Using PBEsol in GPAW, we computed the density, Fermi velocity, maximum atomic spin moment and mean nearest-neighbour distance of 6 crystals of four elements. The table summarizes what came out.

```
crystal   structure  density (g/cm³)  mean Fermi velocity (×10⁵ m/s)  max. spin moment of an atom (μB)  mean nearest-neighbour distance (Å)
MnGaNiPt      F-43m            11.86                            4.72                             3.419                                 2.58
CoNiCuSn      F-43m             9.72                            3.47                             0.425                                 2.55
FeCoPdIr       Pmmm            13.48                            3.03                             2.724                                 2.61
AlCoNiPt       Pmmm            11.48                            2.34                             1.238                                 2.57
TiHClO         Pmm2             3.46                            2.23                             0.685                                 1.64
HfFeCoNi       P4mm            11.10                            2.22                             2.566                                 2.51
```

In most rows, a larger maximum atomic spin moment is paired with a higher density. Treat this as a tendency, not a rule. A counterexample: MnGaNiPt (maximum atomic spin moment 3.419 μB, density 11.86 g/cm³) and FeCoPdIr (maximum atomic spin moment 2.724 μB, density 13.48 g/cm³). The maximum atomic spin moment of MnGaNiPt is larger, yet its density is lower. Of the crystals listed, MnGaNiPt has the largest maximum atomic spin moment (3.419 μB) and CoNiCuSn has the smallest maximum atomic spin moment (0.425 μB).